This table covers 15 crystals that contain tin and gives formation energy, mean nearest-neighbour distance, Drude plasma energy and Fermi velocity for each. The values come from r2SCAN calculations run in the unnamed code.

| crystal | structure | formation energy (eV/atom) | mean nearest-neighbour distance (Å) | Drude plasma energy (eV) | mean Fermi velocity (×10⁵ m/s) |
|---|---|---|---|---|---|
| Pt3Sn | Cu3Au type | -0.394 | 2.85 | 2.36 | 3.259 |
| AuRhSn2 | P-3m1 | -0.336 | 2.71 | 6.89 | 8.664 |
| NiSn | NiAs type | -0.209 | 2.56 | 7.14 | 7.239 |
| InNiSn | half-Heusler | -0.197 | 2.67 | 6.92 | 9.975 |
| NiAuSnSb | P3m1 | -0.175 | 2.64 | 5.91 | 7.348 |
| MgAgSn | half-Heusler | -0.153 | 2.81 | 6.74 | 10.214 |
| LiInSn | half-Heusler | -0.140 | 2.81 | 8.01 | 11.420 |
| MgZnSn | half-Heusler | -0.123 | 2.76 | 4.41 | 9.020 |
| NiCuSn2 | P-3m1 | -0.111 | 2.57 | 7.12 | 9.026 |
| NiSnSb | half-Heusler | -0.043 | 2.73 | 6.22 | 7.163 |
| CoAuSn2 | P-3m1 | -0.040 | 2.61 | 5.92 | 6.544 |
| InCuSn | half-Heusler | -0.011 | 2.75 | 7.65 | 11.637 |
| SnP | rock salt | -0.004 | 2.78 | 8.80 | 14.185 |
| AuSn | CsCl type | 0.083 | 3.05 | 9.33 | 12.865 |
| CoNiSn2 | P4/mmm | 0.236 | 2.70 | 4.80 | 4.042 |

Where the Drude plasma energy is higher, the Fermi velocity is mostly higher too. Exceptions exist. Take NiSn: its Drude plasma energy, 7.14 eV, is higher than that of MgAgSn, 6.74 eV. Yet its Fermi velocity, 7.239 ×10⁵ m/s, is lower than that of MgAgSn, 10.214 ×10⁵ m/s. The Fermi velocity of SnP is the highest here, at 14.185 ×10⁵ m/s. That of Pt3Sn is the lowest, at 3.259 ×10⁵ m/s.